# Density and mean nearest-neighbour distance of crystals of space group C2/m that contain sulfur

The density and mean nearest-neighbour distance of 19 crystals of space group C2/m that contain sulfur were calculated with PBE+D3(BJ) in VASP 6.6.1 and are tabulated below. The column for mean atomic mass reflects the formula alone, not the calculations.

| crystal | mean atomic mass (u) | density (g/cm³) | mean nearest-neighbour distance (Å) |
|---|---|---|---|
| ZnS3N | 35.1 | 3.47 | 1.863 |
| Ti2Sn3S10 | 51.5 | 4.07 | 2.470 |
| TiSn2S6 | 53.1 | 4.13 | 2.501 |
| Zr2VSe4S2 | 68.2 | 5.24 | 2.515 |
| In4Se3S | 91.0 | 5.26 | 2.615 |
| Zr2Hf3S10 | 69.2 | 5.32 | 2.540 |
| Sb4Se3S3 | 82.0 | 5.44 | 2.728 |
| ZrHfSn2Se4S4 | 79.3 | 5.58 | 2.609 |
| Hf4TiS10 | 72.2 | 5.75 | 2.496 |
| As2Te2S | 87.4 | 5.85 | 2.627 |
| BiSbS3 | 85.4 | 5.90 | 2.569 |
| NbPt2S6 | 75.0 | 6.62 | 2.409 |
| Mo2Se3S | 76.8 | 6.66 | 2.463 |
| NbWSeS3 | 75.3 | 6.70 | 2.441 |
| Bi4Se3S3 | 116.9 | 7.22 | 2.813 |
| HfPt2S6 | 84.6 | 7.29 | 2.414 |
| ReMoSe2S2 | 84.0 | 7.70 | 2.428 |
| TaWSe2S2 | 97.8 | 8.45 | 2.479 |
| Pt2Se3S | 109.9 | 9.46 | 2.468 |

Of the crystals listed, Pt2Se3S has the highest density (9.46 g/cm³) and ZnS3N the lowest density (3.47 g/cm³). In most cases the mean atomic mass is higher where the density is higher. The tendency does not hold for NbWSeS3 and In4Se3S: the density of NbWSeS3 is higher (6.70 g/cm³ against 5.26 g/cm³), while its mean atomic mass is lower (75.3 u against 91.0 u). More room per atom, 28.761 Å³ in In4Se3S against 18.668 Å³ in NbWSeS3, accounts for the lower density of In4Se3S, despite its heavier atoms. Averaged over the 3 crystals that contain platinum, the density is 7.79 g/cm³, compared with 5.80 g/cm³ for the rest.